Calculated density of states near the Fermi level and degree of spin polarisation near the Fermi level for crystals that contain manganese

Calculated density of states near the Fermi level and degree of spin polarisation near the Fermi level are given for 8 crystals that contain manganese. The calculations were done with PBEsol in FLEUR. The crystal structures were relaxed beforehand with PBE. This is a different method. The mean atomic mass is not a result of the calculations. It follows from the formula.

```json
[
  {"crystal": "TaMnP (P4/nmm)", "mean atomic mass (u)": 89.0, "DOS within 0.2 eV of the Fermi level (states/eV per atom)": 0.55, "degree of spin polarisation (%)": 1.0},
  {"crystal": "MnMo3N4 (P2/m)", "mean atomic mass (u)": 49.9, "DOS within 0.2 eV of the Fermi level (states/eV per atom)": 0.58, "degree of spin polarisation (%)": 1.4},
  {"crystal": "MnPtTe2 (P-3m1)", "mean atomic mass (u)": 126.3, "DOS within 0.2 eV of the Fermi level (states/eV per atom)": 0.61, "degree of spin polarisation (%)": 11.7},
  {"crystal": "MnCd2Cu (P4/mmm)", "mean atomic mass (u)": 85.8, "DOS within 0.2 eV of the Fermi level (states/eV per atom)": 0.63, "degree of spin polarisation (%)": 50.9},
  {"crystal": "Mn2ZnNi (P4/mmm)", "mean atomic mass (u)": 58.5, "DOS within 0.2 eV of the Fermi level (states/eV per atom)": 0.72, "degree of spin polarisation (%)": 45.0},
  {"crystal": "Mn3SnC (Pm-3m)", "mean atomic mass (u)": 59.1, "DOS within 0.2 eV of the Fermi level (states/eV per atom)": 0.82, "degree of spin polarisation (%)": 34.8},
  {"crystal": "MnFe3Co2 (P-3m1)", "mean atomic mass (u)": 56.7, "DOS within 0.2 eV of the Fermi level (states/eV per atom)": 0.95, "degree of spin polarisation (%)": 34.2},
  {"crystal": "Mn3InC (Pm-3m)", "mean atomic mass (u)": 58.3, "DOS within 0.2 eV of the Fermi level (states/eV per atom)": 1.10, "degree of spin polarisation (%)": 47.2}
]
```

The degree of spin polarisation near the Fermi level ranges from 1.0 % for TaMnP to 50.9 % for MnCd2Cu. A tendency is seen between degree of spin polarisation near the Fermi level and density of states near the Fermi level. Where the degree of spin polarisation near the Fermi level is higher, the density of states near the Fermi level is mostly higher too. Against this tendency, the density of states near the Fermi level of MnCd2Cu (0.63 states/eV per atom) is lower than that of MnFe3Co2 (0.95 states/eV per atom), although MnCd2Cu has a higher degree of spin polarisation near the Fermi level (50.9 % against 34.2 %).